**Volumes per atom for crystals of two elements**

Calculated values (SCAN, VASP) of the volumes per atom are listed for 6 crystals of two elements. The mean atomic mass follows directly from the formula and was not calculated.

| crystal | volume per atom (Å³) | mean atomic mass (u) |
|---|---|---|
| CoO (rock salt) | 9.27 | 37.47 |
| AlRu (P4/mmm) | 13.05 | 64.03 |
| TiPd (P4/mmm) | 15.14 | 77.14 |
| TaF3 (ReO3 type) | 16.92 | 59.49 |
| HfSb2 (P4/nmm) | 23.72 | 140.67 |
| GaSb (zinc blende) | 28.62 | 95.74 |

Of all entries, GaSb has the largest volume per atom and CoO the smallest: 28.62 Å³ and 9.27 Å³. In most cases, the crystal with the larger volume per atom also has the higher mean atomic mass. Counterexample: TaF3 and AlRu. Volume per atom: 16.92 Å³ and 13.05 Å³. Mean atomic mass: 59.49 u and 64.03 u. So TaF3 has the larger volume per atom and yet the lower mean atomic mass.